# Crystals of space group C2/m: densities of states near the Fermi level

This table collects calculated densities of states near the Fermi level for 9 crystals of space group C2/m, obtained with PBE as implemented in VASP 6.6.1. With PBEsol, the crystal structures had been relaxed prior to the calculations reported here. The column of mean atomic mass derives from the chemical formula rather than from the calculations.

| crystal | mean atomic mass (u) | DOS within 0.2 eV of the Fermi level (states/eV per atom) |
|---|---|---|
| Rh5Ru | 102.60 | 1.13 |
| AlCo | 42.96 | 1.00 |
| FeNi | 57.27 | 0.90 |
| Zr2V2ReW | 109.06 | 0.81 |
| W6Mo | 171.28 | 0.47 |
| Ta2Nb2Mo2C3 | 86.18 | 0.37 |
| Sr2NbRuO6 | 46.52 | 0.32 |
| Hf3NbN4 | 85.55 | 0.32 |
| TaWSi4 | 79.52 | 0.24 |

In this set of crystals, the density of states near the Fermi level does not follow the mean atomic mass in any clear way.